## Density of states near the Fermi level, work function and surface energy for a set of films that contain niobium

Below are 13 films that contain niobium with their density of states near the Fermi level, work function and surface energy, all calculated with PBEsol using VASP.

| crystal | crystal structure | film | DOS within 0.2 eV of the Fermi level (states/eV per atom) | work function (eV) | surface energy (J/m²) |
|---|---|---|---|---|---|
| NbWMo(11-20) | P3m1 | 4.5 Å | 1.1 | 4.495 | 3.0 |
| Nb2PtRu(110) | P4/mmm | 6.0 Å | 1.1 | 4.669 | 2.6 |
| TaNbRu2(110) | P4/mmm | 8.6 Å | 0.9 | 4.741 | 2.6 |
| Nb2WMo2(110) | C2/m | 8.5 Å | 0.8 | 4.248 | 3.1 |
| NbS2(100) | rutile | 12.0 Å | 0.7 | 5.490 | 0.6 |
| NbRuO4(100) | Cmmm | 13.0 Å | 0.7 | 4.905 | 1.1 |
| TiNbAl2Ru(110) | I4mm | 6.5 Å | 0.6 | 4.299 | 1.9 |
| NbCu(10-10) | NiAs type | 6.9 Å | 0.6 | 4.704 | 1.1 |
| HfTiNbN3(110) | I4mm | 4.4 Å | 0.5 | 2.936 | 1.5 |
| TaNbP2(11-20) | P-6m2 | 9.9 Å | 0.5 | 4.108 | 2.7 |
| NbMoN2(11-20) | P-6m2 | 8.7 Å | 0.4 | 4.207 | 2.4 |
| TaNbC2(110) | P4/mmm | 6.7 Å | 0.4 | 3.571 | 1.8 |
| Zr3HfNbN5(010) | Imm2 | 9.0 Å | 0.3 | 2.414 | 1.6 |

Nb2PtRu(110) and NbCu(10-10) have nearly the same work function (4.669 eV and 4.704 eV), but their density of states near the Fermi level differs clearly: 1.1 states/eV per atom against 0.6 states/eV per atom. Crystals with a larger work function mostly have a higher density of states near the Fermi level.

NbS2(100) and NbWMo(11-20) go against it. Although the work function of NbS2(100) (5.490 eV) is larger than that of NbWMo(11-20) (4.495 eV), its density of states near the Fermi level (0.7 states/eV per atom) is lower than the 1.1 states/eV per atom of NbWMo(11-20). Another exception follows from NbCu(10-10) and Nb2WMo2(110). Although NbCu(10-10) has a larger work function (4.704 eV, against 4.248 eV for Nb2WMo2(110)), its density of states near the Fermi level is lower: 0.6 states/eV per atom against 0.8 states/eV per atom. The mean density of states near the Fermi level is 0.4 states/eV per atom among the 3 crystals that contain nitrogen and 0.7 states/eV per atom among the rest.